The table lists density of states near the Fermi level and work function for 7 films that contain palladium, calculated with PW91 in VASP. These calculations start from structures relaxed with PBE.

```
crystal,crystal structure,film,DOS within 0.2 eV of the Fermi level (states/eV per atom),work function (eV)
PdPt3(111),Cu3Au type,11.4 Å,2.00,5.608
Pd2Pt6Si3Ge(100),–,"8 Å, Pd at the surface",0.61,5.012
PdSe2(010),Pa-3,12.5 Å,0.46,4.991
ZnPd3(0001),P6_3/mmc,4.5 Å,1.01,4.974
PdSi(100),Pnma,8.4 Å,0.37,4.837
NiPdSiGe(100),Pmn2_1,3.5 Å,0.51,4.689
NiPdGe2(010),P2_1/m,5.3 Å,0.44,4.448
```

Of all entries, PdPt3(111) shows the highest density of states near the Fermi level (2.00 states/eV per atom) and PdSi(100) the lowest (0.37 states/eV per atom). Crystals with a larger work function mostly have a higher density of states near the Fermi level as well. An exception: Pd2Pt6Si3Ge(100) has a larger work function than ZnPd3(0001) (5.012 eV, 4.974 eV), while its density of states near the Fermi level of 0.61 states/eV per atom is lower than the 1.01 states/eV per atom of ZnPd3(0001).